The table covers 13 films with (110) faces. Each row gives the band gap and electron affinity as calculated with PBE in Quantum ESPRESSO. All geometries come from an earlier relaxation with PBEsol.

| crystal | crystal structure | film | band gap (eV) | electron affinity (eV) |
|---|---|---|---|---|
| CdO(110) | zinc blende | 7.2 Å | 0.621 | 5.1 |
| AlP(110) | zinc blende | 9.7 Å | 0.995 | 4.7 |
| Al7Sb2As5(110) | – | 14 Å, Sb at the surface | 0.281 | 4.4 |
| ZnSnAs2(110) | I-42d | 8.3 Å | 0.454 | 4.4 |
| GaAs(110) | zinc blende | 8.0 Å | 0.991 | 4.0 |
| InSb(110) | zinc blende | 11.5 Å | 0.610 | 3.9 |
| Pb5Te2Se3(110) | C2/m | 8.3 Å | 0.939 | 3.7 |
| Si(110) | diamond | 5.8 Å, H-capped | 1.492 | 3.4 |
| GaAlN2(110) | P4/mmm | 4.1 Å | 1.137 | 3.2 |
| MgF2(110) | rutile | 16.4 Å | 5.984 | 2.8 |
| SiC(110) | zinc blende | 6.2 Å, H-capped | 2.450 | 2.7 |
| BaTe(110) | rock salt | 19.7 Å | 1.248 | 2.7 |
| Ba2PtH6(110) | Cmce | 10.9 Å | 2.053 | 1.6 |

The electron affinity and the band gap tend to move in opposite directions in this table. AlP(110) has a larger electron affinity than InSb(110) (4.7 eV vs. 3.9 eV), yet the band gap of AlP(110) is larger: 0.995 eV vs. 0.610 eV. Of all entries, CdO(110) has the largest electron affinity (5.1 eV), while the electron affinity of Ba2PtH6(110) is smallest (1.6 eV). Split the table into the 3 crystals that contain arsenic and the others: the mean electron affinity is 4.3 eV for the first group and 3.4 eV for the second.